Here 6 crystals that contain lithium appear with their minimum direct gap and effective electron mass, each computed with PW91 using Quantum ESPRESSO 7.5. We take the crystal structures from an earlier relaxation with PBEsol.

| crystal | structure | minimum direct gap (eV) | electron mass (mₑ) |
|---|---|---|---|
| LiAgCl2 | R-3m | 3.254 | 0.563 |
| Li2CuCl3 | P-3m1 | 2.583 | 0.428 |
| LiTaNbAgO6 | R3 | 2.143 | 1.331 |
| Li2CuI3 | P-3m1 | 1.871 | 0.475 |
| LiAgH2 | R-3m | 0.872 | 0.154 |
| LiSbTe2 | R-3m | 0.781 | 0.155 |

A larger minimum direct gap tends to go with a larger effective electron mass. LiAgCl2 and LiTaNbAgO6 go against this tendency: LiAgCl2 has the larger minimum direct gap (3.254 eV against 2.143 eV), yet its effective electron mass is smaller (0.563 mₑ against 1.331 mₑ). Of all entries, LiAgCl2 reaches the largest minimum direct gap (3.254 eV), while LiSbTe2 stays at the smallest (0.781 eV).